Computed elastic constant C11, mean nearest-neighbour distance, elastic constant C33 and elastic constant C13 for a set of crystals of space group R3 that contain oxygen

For 8 crystals of space group R3 that contain oxygen, the elastic constant C11, mean nearest-neighbour distance, elastic constant C33 and elastic constant C13 were calculated with PBEsol in VASP 6.6.1. The values are given below.

| crystal | C11 (GPa) | mean nearest-neighbour distance (Å) | C33 (GPa) | C13 (GPa) |
|---|---|---|---|---|
| KLiTa2O6 | 188 | 2.0181 | 39.66 | 16 |
| ScAl2BiO6 | 350 | 1.9553 | 243.06 | 81 |
| LiTaNbAgO6 | 200 | 1.9790 | 220.52 | 83 |
| ScAlGaBiO6 | 315 | 1.9799 | 218.53 | 85 |
| Y2ScAlO6 | 331 | 2.0130 | 170.97 | 88 |
| Y3AlO6 | 296 | 2.0307 | 178.74 | 96 |
| MgCdGeSnO6 | 320 | 1.9729 | 262.75 | 111 |
| Lu2GaInO6 | 293 | 2.0592 | 219.01 | 116 |

A tendency is seen for the mean nearest-neighbour distance to be smaller in crystals whose elastic constant C33 is higher. An exception is Lu2GaInO6: its elastic constant C33 is higher than that of Y2ScAlO6 (219.01 GPa against 170.97 GPa), yet its mean nearest-neighbour distance is larger (2.0592 Å against 2.0130 Å). Lu2GaInO6 has the largest mean nearest-neighbour distance (2.0592 Å) and ScAl2BiO6 the smallest mean nearest-neighbour distance (1.9553 Å).

These results do not establish that every crystal listed can be made. Some have been described only on paper.